### Calculated mean nearest-neighbour distance and band gap of crystals that contain phosphorus

Using Quantum ESPRESSO, we computed the mean nearest-neighbour distance and band gap of 9 crystals that contain phosphorus at the vdW-DF3-opt1 level. The results are listed in the table. Unlike the other columns, the mean atomic mass does not result from the calculations and is obtained from the formula alone.

```
crystal            mean nearest-neighbour distance (Å)  band gap (eV)  mean atomic mass (u)
Mg2PN3 (Cmc2_1)                                   1.79          3.677                    20
AgPN2 (I-42d)                                     1.83          1.955                    42
BP (wurtzite)                                     1.96          0.992                    21
MoP2 (Cmc2_1)                                     2.28          0.000                    53
Li2AgPSe4 (I-42m)                                 2.35          1.195                    59
GaInAsP (Pmc2_1)                                  2.43          0.294                    73
AlGa3Bi3P (Pmm2)                                  2.62          0.000                   112
CaMg2AsP (P3m1)                                   2.68          1.272                    39
PTeI (P3m1)                                       2.80          0.773                    95
```

For the majority of entries, a crystal whose mean atomic mass is higher than that of another also has a larger mean nearest-neighbour distance. Comparing Li2AgPSe4 and CaMg2AsP shows a deviation from this behaviour, since Li2AgPSe4 combines a higher mean atomic mass (59 u against 39 u) with a mean nearest-neighbour distance that is smaller (2.35 Å against 2.68 Å). Values of the mean nearest-neighbour distance span the interval between 1.79 Å, found for Mg2PN3, and 2.80 Å, found for PTeI.

These results do not indicate whether each crystal can be prepared, and some of the structures exist only on paper.